This brief covers 7 crystals that contain magnesium. Their minimum direct gaps were calculated with LDA, run in FLEUR MaX-R8.1. Each structure had first been relaxed with HSE06. Unlike the other columns, the mean atomic mass comes from the formula alone.

| crystal | structure | minimum direct gap (eV) | mean atomic mass (u) |
|---|---|---|---|
| Mg2SeS | P-4m2 | 2.6 | 39.91 |
| Sr2MgS3 | P-3m1 | 2.8 | 49.29 |
| MgCdS2 | P3m1 | 1.7 | 50.21 |
| MgWN2 | P6_3/mmc | 1.7 | 59.04 |
| Ba2MgS3 | P-3m1 | 2.3 | 65.86 |
| MgPbP2 | I-42d | 0.3 | 73.36 |
| MgPb2S3 | P-3m1 | 0.7 | 89.15 |

As a tendency, a larger minimum direct gap goes with a lower mean atomic mass. Compare Ba2MgS3 with MgCdS2: the minimum direct gap is 2.3 eV against 1.7 eV, so larger for Ba2MgS3, while the mean atomic mass of Ba2MgS3 is higher, 65.86 u against 50.21 u. Values of minimum direct gap range from 0.3 eV for MgPbP2 to 2.8 eV for Sr2MgS3.